For 16 crystals that contain strontium, the band gap, bulk modulus and elastic constant C11 were calculated with PBEsol, using the unnamed plane-wave code. The results are given in the following table.

```json
[
  {"crystal": "SrHfO3", "structure": "cubic perovskite", "band gap (eV)": 3.72, "bulk modulus (GPa)": 171.29, "C11 (GPa)": 365.42},
  {"crystal": "Sr3V2O8", "structure": "R-3m", "band gap (eV)": 3.66, "bulk modulus (GPa)": 89.83, "C11 (GPa)": 122.83},
  {"crystal": "SrCd2F6", "structure": "P-3m1", "band gap (eV)": 3.64, "bulk modulus (GPa)": 93.52, "C11 (GPa)": 126.71},
  {"crystal": "CsSrI3", "structure": "cubic perovskite", "band gap (eV)": 3.60, "bulk modulus (GPa)": 14.80, "C11 (GPa)": 36.28},
  {"crystal": "SrMnF6", "structure": "Fm-3m", "band gap (eV)": 2.47, "bulk modulus (GPa)": 53.43, "C11 (GPa)": 137.31},
  {"crystal": "BaSrMn2F12", "structure": "R-3m", "band gap (eV)": 2.28, "bulk modulus (GPa)": 57.91, "C11 (GPa)": 82.61},
  {"crystal": "SrTi2GeO6", "structure": "P4/mmm", "band gap (eV)": 1.96, "bulk modulus (GPa)": 191.31, "C11 (GPa)": 335.43},
  {"crystal": "SrZrAl2O6", "structure": "P4/mmm", "band gap (eV)": 1.74, "bulk modulus (GPa)": 205.35, "C11 (GPa)": 377.80},
  {"crystal": "SrSi2", "structure": "CdI2 type", "band gap (eV)": 0.00, "bulk modulus (GPa)": 59.19, "C11 (GPa)": 132.77},
  {"crystal": "Sr2VReS6", "structure": "Fm-3m", "band gap (eV)": 0.00, "bulk modulus (GPa)": 91.29, "C11 (GPa)": 123.14},
  {"crystal": "BaSrMn2O6", "structure": "Fm-3m", "band gap (eV)": 0.00, "bulk modulus (GPa)": 181.45, "C11 (GPa)": 316.64},
  {"crystal": "Sr3Ti2RuO9", "structure": "P-3m1", "band gap (eV)": 0.00, "bulk modulus (GPa)": 189.56, "C11 (GPa)": 327.33},
  {"crystal": "BaSrBiCl", "structure": "P4/mmm", "band gap (eV)": 0.00, "bulk modulus (GPa)": 28.79, "C11 (GPa)": 48.45},
  {"crystal": "SrCaCu2P2", "structure": "P-3m1", "band gap (eV)": 0.00, "bulk modulus (GPa)": 77.67, "C11 (GPa)": 182.28},
  {"crystal": "SrCd2Ag", "structure": "P4/mmm", "band gap (eV)": 0.00, "bulk modulus (GPa)": 46.95, "C11 (GPa)": 55.10},
  {"crystal": "BaSr3", "structure": "Fm-3m", "band gap (eV)": 0.00, "bulk modulus (GPa)": 11.74, "C11 (GPa)": 14.15}
]
```

The highest bulk modulus in the table is that of SrZrAl2O6, at 205.35 GPa, and the lowest is that of BaSr3, at 11.74 GPa. In general, the bulk modulus is higher where the elastic constant C11 is higher. Compared with Sr3V2O8, SrMnF6 has a higher elastic constant C11, 137.31 GPa against 122.83 GPa. Its bulk modulus, however, is lower: 53.43 GPa against 89.83 GPa.

Band gaps from PBEsol generally come out smaller than experiment.